**Minimum direct gap, surface energy and mean nearest-neighbour distance for a set of films with (110) faces**

For each of 6 films with (110) faces, the table lists the minimum direct gap, surface energy and mean nearest-neighbour distance. These are computed values, obtained with HSE06 as implemented in the unnamed plane-wave code.

| crystal | crystal structure | film | minimum direct gap (eV) | surface energy (J/m²) | mean nearest-neighbour distance (Å) |
|---|---|---|---|---|---|
| ZrO2(110) | P2_1/c | 3.6 Å | 5.42 | 1.084 | 1.98 |
| Sr2ZnAsP(110) | Cmc2_1 | 8.2 Å | 1.64 | 0.845 | 2.59 |
| LaTaO4(110) | Cmc2_1 | 3.8 Å | 5.58 | 0.726 | 1.95 |
| GaAlSb2(110) | I-42d | 8.7 Å | 1.73 | 0.577 | 2.65 |
| ZnBeTe2(110) | I-42d | 6.2 Å | 2.50 | 0.362 | 2.44 |
| CuBSe2(110) | I-42d | 9.3 Å | 2.26 | 0.250 | 2.11 |

The highest surface energy in the table belongs to ZrO2(110), at 1.084 J/m². The lowest belongs to CuBSe2(110), at 0.250 J/m². The mean nearest-neighbour distance does not follow the surface energy in any clear way here.